### Computed change in volume per atom, distance to the site's neighbours and maximum gap near the Fermi level for antimony-doped crystals that contain oxygen

Calculated values of change in volume per atom, distance to the site's neighbours and maximum gap near the Fermi level for 15 antimony-doped crystals that contain oxygen are collected in the table. All calculations used PBEsol and were run in Quantum ESPRESSO 7.5.

| crystal | crystal structure | defect | change in volume (%) | mean distance to neighbours (Å) | max. gap near the Fermi level (eV) |
|---|---|---|---|---|---|
| SiO2 | Fddd | Sb-doped, cell of 36 atoms | 2.643 | 1.97 | 3.6 |
| Ba2TaBiO6 | R-3 | Sb-doped, cell of 40 atoms | -0.169 | 2.32 | 2.3 |
| TiZn2O4 | P4_322 | Sb-doped, cell of 28 atoms | 3.944 | 2.23 | 2.3 |
| BaTiO3 | R3m | Sb-doped, cell of 35 atoms | 0.187 | 2.00 | 2.3 |
| Si3SnO8 | Pmmm | Sb-doped, cell of 36 atoms | 5.635 | 2.03 | 2.0 |
| HfTiO4 | Pmn2_1 | Sb-doped, cell of 24 atoms | 0.871 | 2.06 | 2.0 |
| Mg2GeSnO6 | R3 | Sb-doped, cell of 40 atoms | 4.709 | 2.28 | 1.8 |
| Sr3Sn2O7 | Cmcm | Sb-doped, cell of 24 atoms | 1.695 | 2.06 | 1.7 |
| Mg2TiGeO6 | R3 | Sb-doped, cell of 40 atoms | 3.505 | 2.25 | 1.6 |
| La2SeO2 | P-3m1 | Sb-doped, cell of 30 atoms | 1.763 | 3.21 | 1.3 |
| InGaZnO4 | R3m | Sb-doped, cell of 28 atoms | 4.826 | 2.19 | 0.9 |
| GeO2 | P4_2/mnm | Sb-doped, cell of 24 atoms | 5.908 | 2.03 | 0.8 |
| Mg3ZnSn2O8 | R-3m | Sb-doped, cell of 28 atoms | 0.873 | 1.99 | 0.7 |
| In2CdO4 | spinel | Sb-doped, cell of 28 atoms | 1.993 | 2.19 | 0.7 |
| Ca2Mn3O8 | C2/m | Sb-doped, cell of 26 atoms | 3.235 | 2.03 | 0.6 |

Among these crystals, the maximum gap near the Fermi level is largest for Sb-doped SiO2 (3.6 eV) and smallest for Sb-doped Ca2Mn3O8 (0.6 eV). Between the maximum gap near the Fermi level and the change in volume per atom of these crystals there is no clear connection.